### On the maximum atomic spin moment and maximum gap near the Fermi level of point defects in crystals that contain oxygen

For 7 point defects in crystals that contain oxygen, the table gives the maximum atomic spin moment and maximum gap near the Fermi level. The values come from calculations with PW91, carried out in VASP 6.6.1. A separate relaxation with r2SCAN supplied the crystal structures.

| crystal | crystal structure | defect | max. spin moment of an atom (μB) | max. gap near the Fermi level (eV) |
|---|---|---|---|---|
| Si3GeO8 | C2 | Al-doped, cell of 48 atoms | 0.2 | 4.78 |
| CaZnC2O6 | R-3 | Ga-doped, cell of 40 atoms | 0.1 | 3.70 |
| Na2SO4 | Fddd | Cl-doped, cell of 28 atoms | 0.2 | 3.14 |
| LiTaO3 | R3c | Hg-doped, cell of 70 atoms | 0.4 | 3.04 |
| MgO | rock salt | F interstitial, cell of 55 atoms | 0.6 | 2.74 |
| Na3ClO | Pm-3m | S-doped, cell of 40 atoms | 0.1 | 2.36 |
| LaInCu2O4 | C2/m | Hg-doped, cell of 32 atoms | 0.1 | 1.35 |

Among these crystals, Al-doped Si3GeO8 reaches the largest maximum gap near the Fermi level. The crystal with the smallest maximum gap near the Fermi level is Hg-doped LaInCu2O4. No clear trend links the maximum gap near the Fermi level to the maximum atomic spin moment here.